# Crystals of space group I4mm: maximum zone-centre phonon frequency without LO shift, elastic constant C33 and bulk modulus

We ran PET-OMat-S calculations in UPET for 14 crystals of space group I4mm and report their maximum zone-centre phonon frequency without LO shift, elastic constant C33 and bulk modulus in the following table.

| crystal | max. phonon at Γ, no LO shift (cm⁻¹) | C33 (GPa) | bulk modulus (GPa) |
|---|---|---|---|
| TiTaVC3 | 700.7 | 574.40 | 276.1 |
| Mn2Fe2Ni | 258.1 | 144.26 | 124.9 |
| HfTi3CrN5 | 585.3 | 497.29 | 250.9 |
| NiCu4Ag2 | 243.7 | 131.30 | 126.0 |
| ZrTiNbN3 | 611.3 | 417.85 | 247.1 |
| CoIrRuSi6 | 342.9 | 201.68 | 161.9 |
| LuVHg | 154.5 | 90.90 | 73.0 |
| WSiGe | 349.4 | 410.17 | 189.5 |
| ZrTi2CN2 | 643.3 | 436.42 | 245.2 |
| CoNiRu | 252.7 | 249.66 | 187.4 |
| Mn2Fe2Co | 272.7 | 221.84 | 154.6 |
| Fe2Co2Pd3 | 248.4 | 216.44 | 160.3 |
| AlNiCu | 302.0 | 182.56 | 148.9 |
| NbNiWSi6 | 493.7 | 436.89 | 176.0 |

- The maximum zone-centre phonon frequency without LO shift ranges from 154.5 cm⁻¹ for LuVHg to 700.7 cm⁻¹ for TiTaVC3.
- In most cases, the crystal with the higher maximum zone-centre phonon frequency without LO shift also has the higher elastic constant C33.
- An example that does not fit is CoIrRuSi6, whose maximum zone-centre phonon frequency without LO shift (342.9 cm⁻¹) is higher than that of CoNiRu (252.7 cm⁻¹), although its elastic constant C33 (201.68 GPa) is lower than that of CoNiRu (249.66 GPa).
- With 342.9 cm⁻¹ and 349.4 cm⁻¹, CoIrRuSi6 and WSiGe are nearly equal in maximum zone-centre phonon frequency without LO shift, yet the elastic constant C33 is 201.68 GPa for CoIrRuSi6 and 410.17 GPa for WSiGe.